# Calculated values of surface energy, band gap and electron affinity for films with (11-20) faces

We report the surface energy, band gap and electron affinity of 15 films with (11-20) faces. Each value was calculated with PBE, as implemented in the unnamed plane-wave code.

```json
[
  {"crystal": "LaGaO3(11-20)", "crystal structure": "R-3c", "film": "11.2 Å", "surface energy (J/m²)": 0.9, "band gap (eV)": 2.59, "electron affinity (eV)": 3.5},
  {"crystal": "GaAlP2(11-20)", "crystal structure": "R3m", "film": "9.7 Å", "surface energy (J/m²)": 0.8, "band gap (eV)": 1.06, "electron affinity (eV)": 4.5},
  {"crystal": "La2AlFeO6(11-20)", "crystal structure": "R-3", "film": "5.5 Å", "surface energy (J/m²)": 0.8, "band gap (eV)": 0.44, "electron affinity (eV)": 3.9},
  {"crystal": "Pb4SeS3(11-20)", "crystal structure": "R-3m", "film": "10.7 Å", "surface energy (J/m²)": 0.4, "band gap (eV)": 0.24, "electron affinity (eV)": 4.2},
  {"crystal": "Al4BiSbAs2(11-20)", "crystal structure": "R3m", "film": "4.3 Å", "surface energy (J/m²)": 0.4, "band gap (eV)": 1.63, "electron affinity (eV)": 3.6},
  {"crystal": "LiCuS(11-20)", "crystal structure": "P6_3/mmc", "film": "7.8 Å", "surface energy (J/m²)": 0.4, "band gap (eV)": 2.24, "electron affinity (eV)": 3.2},
  {"crystal": "In2PN(11-20)", "crystal structure": "P3m1", "film": "9.7 Å", "surface energy (J/m²)": 0.3, "band gap (eV)": 0.32, "electron affinity (eV)": 4.7},
  {"crystal": "GaInSbAs(11-20)", "crystal structure": "R3m", "film": "6.6 Å", "surface energy (J/m²)": 0.3, "band gap (eV)": 0.22, "electron affinity (eV)": 4.6},
  {"crystal": "ZnS(11-20)", "crystal structure": "wurtzite", "film": "3.8 Å", "surface energy (J/m²)": 0.3, "band gap (eV)": 3.10, "electron affinity (eV)": 3.2},
  {"crystal": "In2SbP(11-20)", "crystal structure": "P3m1", "film": "4.4 Å", "surface energy (J/m²)": 0.3, "band gap (eV)": 1.64, "electron affinity (eV)": 3.6},
  {"crystal": "Cd3Hg2SeS4(11-20)", "crystal structure": "R3m", "film": "8.5 Å", "surface energy (J/m²)": 0.2, "band gap (eV)": 1.16, "electron affinity (eV)": 4.6},
  {"crystal": "Zn2SeS(11-20)", "crystal structure": "P3m1", "film": "4.0 Å", "surface energy (J/m²)": 0.2, "band gap (eV)": 2.76, "electron affinity (eV)": 3.3},
  {"crystal": "Mg2Hg2SeS3(11-20)", "crystal structure": "R3m", "film": "4.2 Å", "surface energy (J/m²)": 0.2, "band gap (eV)": 2.39, "electron affinity (eV)": 3.7},
  {"crystal": "CdSnTeSe(11-20)", "crystal structure": "R3m", "film": "4.3 Å", "surface energy (J/m²)": 0.1, "band gap (eV)": 1.75, "electron affinity (eV)": 3.4},
  {"crystal": "CdSnTe3(11-20)", "crystal structure": "R3m", "film": "8.9 Å", "surface energy (J/m²)": 0.0, "band gap (eV)": 0.76, "electron affinity (eV)": 4.0}
]
```

The band gap is largest for ZnS(11-20) (3.10 eV) and smallest for GaInSbAs(11-20) (0.22 eV). A larger electron affinity is, in most cases, accompanied by a smaller band gap. Compared with La2AlFeO6(11-20), Cd3Hg2SeS4(11-20) has a larger electron affinity (4.6 eV against 3.9 eV) but a larger band gap (1.16 eV against 0.44 eV), contrary to the trend. Separating the 3 crystals that contain indium from the rest gives a mean band gap of 0.73 eV for this group and 1.68 eV for the remainder.